## Computed density and volume per atom of crystals of three elements

I ran PBE calculations in VASP for 12 crystals of three elements, and the table gives the resulting density and volume per atom. The mean atomic mass follows from the formula alone and was not calculated.

\begin{tabular}{lrrr}
\hline
crystal & density (g/cm³) & volume per atom (Å³) & mean atomic mass (u) \\
\hline
LiSi3N2 (P6/mmm) & 2.85 & 11.6 & 19.9 \\
ZrTi2C3 (I4/mmm) & 5.49 & 11.2 & 37.2 \\
Y2TiB3 (P6/mmm) & 3.99 & 17.9 & 43.0 \\
Zn4S3O (P-4m2) & 4.32 & 17.9 & 46.7 \\
Mg3TlF (Pm-3m) & 5.04 & 19.5 & 59.3 \\
ScSbSe3 (P-6m2) & 5.33 & 25.2 & 80.7 \\
MgCd3Se3 (P4/mmm) & 5.59 & 25.4 & 85.5 \\
Mg2Cd3Te (P6/mmm) & 5.49 & 25.9 & 85.6 \\
B2SbI3 (P-4m2) & 4.62 & 31.4 & 87.3 \\
NbSnSe4 (I4/mmm) & 5.35 & 27.3 & 87.9 \\
ZrW3B2 (P-3m1) & 12.70 & 14.5 & 110.7 \\
SmTa3Cl2 (P-6m2) & 7.08 & 29.9 & 127.4 \\
\hline
\end{tabular}

On the whole, the volume per atom follows the mean atomic mass: where the mean atomic mass is higher, the volume per atom is usually larger too. This does not hold for ZrW3B2 and ScSbSe3. Although the mean atomic mass of ZrW3B2 is higher (110.7 u compared with 80.7 u), its volume per atom is smaller (14.5 Å³ compared with 25.2 Å³). ZrTi2C3 shows the smallest volume per atom (11.2 Å³), and B2SbI3 the largest (31.4 Å³).